**Calculated distance to the site's neighbours and maximum gap near the Fermi level of lanthanum-doped crystals**

The following table gives calculated values for 11 lanthanum-doped crystals: the distance to the site's neighbours and maximum gap near the Fermi level, obtained with PBEsol in Quantum ESPRESSO.

```
crystal   crystal structure                                                                defect  mean distance to neighbours (Å)  max. gap near the Fermi level (eV)
SrCd2As2              P-3m1  La-doped, +1.2% biaxial strain in the (0001) plane, cell of 30 atoms                           3.0991                               0.218
MgCd3O4                Amm2                                            La-doped, cell of 32 atoms                           2.2840                               0.395
BaSnO3     cubic perovskite                                            La-doped, cell of 40 atoms                           2.8126                               0.832
MgZn3O4                Amm2                                            La-doped, cell of 32 atoms                           2.2674                               1.198
CaPdF6                  R-3                                            La-doped, cell of 32 atoms                           2.3164                               1.507
MgZnO2                   Cm                                            La-doped, cell of 24 atoms                           2.2557                               1.508
SrTiO3     cubic perovskite                                            La-doped, cell of 40 atoms                           2.7079                               2.064
YNbO4                  P2_1                                            La-doped, cell of 24 atoms                           2.4143                               2.424
Ba4Nb2O9             P6_3/m                                            La-doped, cell of 30 atoms                           2.3654                               3.442
Ba4Ta2O9             P6_3/m                                            La-doped, cell of 30 atoms                           2.3709                               3.901
ZrO2               P4_2/nmc                                            La-doped, cell of 24 atoms                           2.3827                               4.047
```

The maximum gap near the Fermi level ranges from 0.218 eV for La-doped SrCd2As2 to 4.047 eV for La-doped ZrO2. The distance to the site's neighbours does not rise or fall with the maximum gap near the Fermi level in any consistent manner here. The 3 crystals that contain magnesium have a mean maximum gap near the Fermi level of 1.034 eV. For the others, the mean is 2.304 eV.